The values below are calculated with PET-MAD-S 1.6 in UPET and cover the density and mean nearest-neighbour distance of 12 crystals that contain palladium. Only the mean atomic mass derives from the formula itself, not from the calculations.

```
crystal       structure  mean atomic mass (u)  density (g/cm³)  mean nearest-neighbour distance (Å)
Au2PdBi          P4/mmm                177.34            15.12                               2.9225
ZnCd2Pd            Pmm2                 99.16             9.54                               2.7837
Li2InPd           F-43m                 58.78             6.09                               2.7516
Mg2Pd      antifluorite                 51.68             4.14                               2.7223
CuPdSnBi           P3m1                124.41             9.99                               2.6753
K2PdBrCl3          Amm2                 52.98             2.91                               2.6002
NiPdAs            P-62m                 80.01             9.61                               2.4177
PdIrSi2          Pmn2_1                 88.70            10.22                               2.3975
NiPdSi2          Pmn2_1                 55.32             6.84                               2.3384
Na2PdH2          I4/mmm                 30.88             3.68                               1.9455
Li2Pd3SN8          R-3m                 34.09             5.38                               1.8697
CaPdBN           P4/nmm                 42.83             5.30                               1.8420
```

With 15.12 g/cm³, Au2PdBi tops the table in density, and K2PdBrCl3 comes last with 2.91 g/cm³. In most cases, the crystal with the higher mean atomic mass also has the higher density.

K2PdBrCl3 departs from this trend: its mean atomic mass is higher than that of Li2Pd3SN8 (52.98 u against 34.09 u), yet its density is lower (2.91 g/cm³ against 5.38 g/cm³). K2PdBrCl3 is less dense than Li2Pd3SN8 despite its heavier atoms. The reason lies in the volume per atom, 30.20 Å³ for K2PdBrCl3 against 10.51 Å³ for Li2Pd3SN8, which more than offsets the extra mass because density equals mean atomic mass over volume per atom.